Results table: maximum atomic spin moment and maximum gap near the Fermi level of point defects in crystals that contain boron

The table below lists the maximum atomic spin moment and maximum gap near the Fermi level of 7 point defects in crystals that contain boron, calculated with LDA in GPAW. All geometries come from an earlier relaxation with r2SCAN.

| crystal | crystal structure | defect | max. spin moment of an atom (μB) | max. gap near the Fermi level (eV) |
|---|---|---|---|---|
| AlGaB2N4 | Amm2 | N vacancy (next to 2 Al and 2 B), cell of 31 atoms | 0.06 | 1.874 |
| BaAlBO3F2 | P-62c | Ba vacancy, cell of 47 atoms | 0.10 | 6.242 |
| AlGaB4N6 | Pm | N vacancy (site 3 of 6), cell of 23 atoms | 0.11 | 2.327 |
| BPO4 | I-4 | 12.5% Zn | 0.13 | 6.354 |
| BSbO4 | I-4 | Li interstitial, cell of 25 atoms | 0.18 | 1.576 |
| BN | zinc blende | F interstitial, cell of 55 atoms | 0.29 | 2.314 |
| CaB2S4 | Cccm | Sc-doped, cell of 42 atoms | 0.47 | 1.943 |

At the top of the maximum atomic spin moment range sits Sc-doped CaB2S4 with 0.47 μB. At the bottom is the N vacancy in AlGaB2N4 with 0.06 μB. No clear relation between maximum atomic spin moment and maximum gap near the Fermi level shows up in this table. Splitting the table, the 3 crystals that contain aluminium average 0.09 μB in maximum atomic spin moment, while the remaining ones average 0.27 μB.